I calculated density and volume per atom for 10 crystals that contain barium with PET-MAD-S 1.6, using UPET 0.3.1. The results are collected in the table below. I derived the mean atomic mass from each formula. It is not a calculated result.

| crystal | density (g/cm³) | volume per atom (Å³) | mean atomic mass (u) |
|---|---|---|---|
| Ba3WSe6 (Fm-3m) | 5.4 | 32.8 | 106.97 |
| BaIn4 (I4/mmm) | 6.6 | 30.1 | 119.32 |
| BaS2 (I4/mmm) | 3.9 | 28.4 | 67.15 |
| BaCaCl2F2 (Imma) | 3.8 | 20.9 | 47.72 |
| Ba2Ti2Fe2As4O (I4/mmm) | 6.1 | 19.9 | 72.52 |
| Ba2CaWO6 (Fm-3m) | 6.7 | 14.8 | 59.46 |
| BaCuPbO4 (I4mm) | 8.0 | 14.0 | 67.44 |
| Ba3Si6N2O12 (P-3) | 4.2 | 13.8 | 34.80 |
| Ba2TiSnO6 (Amm2) | 6.5 | 13.6 | 53.72 |
| BaTiO3 (Amm2) | 6.0 | 13.0 | 46.64 |

Sorting by volume per atom shows a tendency: the crystals with a larger volume per atom mostly have a higher mean atomic mass. An exception is BaCaCl2F2: its volume per atom (20.9 Å³) is larger than that of BaCuPbO4 (14.0 Å³), yet its mean atomic mass (47.72 u) is lower than that of BaCuPbO4 (67.44 u). I separated the 6 crystals that contain oxygen from the rest. Their mean volume per atom is 14.8 Å³, that of the rest 28.0 Å³.